Computed shear modulus, formation energy and elastic constant C11 for a set of crystals that contain ruthenium

For 12 crystals that contain ruthenium, the shear modulus, formation energy and elastic constant C11 were calculated with PET-OMAD-S using UPET 0.3.1, and the results are collected in the table below.

| crystal | shear modulus (GPa) | formation energy (eV/atom) | C11 (GPa) |
|---|---|---|---|
| Zr3Hf3RuN7 (I4mm) | 142 | -1.6187 | 440.5 |
| Zr2RuN3 (P-3m1) | 152 | -1.2271 | 480.6 |
| LaRu2Si2 (I4/mmm) | 65 | -0.8646 | 224.9 |
| ZrRu (CsCl type) | 77 | -0.6457 | 331.9 |
| TaV2RuCN3 (P3m1) | 182 | -0.6376 | 496.1 |
| Sc4ZnGa2Ru (R-3m) | 42 | -0.5922 | 169.0 |
| Al7Cu3Ir2Ru2 (P4mm) | 82 | -0.5671 | 251.9 |
| Nb4AlRuC2 (P-3m1) | 94 | -0.4797 | 344.4 |
| HfAl2Ru (F-43m) | 30 | -0.4449 | 158.1 |
| LaRu3SiSb (P-6m2) | 68 | -0.4137 | 221.0 |
| LiCd2Ru (Heusler) | 35 | 0.0916 | 118.8 |
| CuRu3 (P-6m2) | 128 | 0.1349 | 466.1 |

The highest elastic constant C11 in the table belongs to TaV2RuCN3, at 496.1 GPa, and the lowest to LiCd2Ru, at 118.8 GPa. On the whole, the elastic constant C11 tends to rise with the shear modulus. For Zr3Hf3RuN7 and CuRu3 the pattern is reversed: Zr3Hf3RuN7 has the higher shear modulus (142 GPa vs 128 GPa) but the lower elastic constant C11 (440.5 GPa vs 466.1 GPa). Averaged over the 3 crystals that contain nitrogen, the elastic constant C11 is 472.4 GPa. The remaining crystals average 254.0 GPa.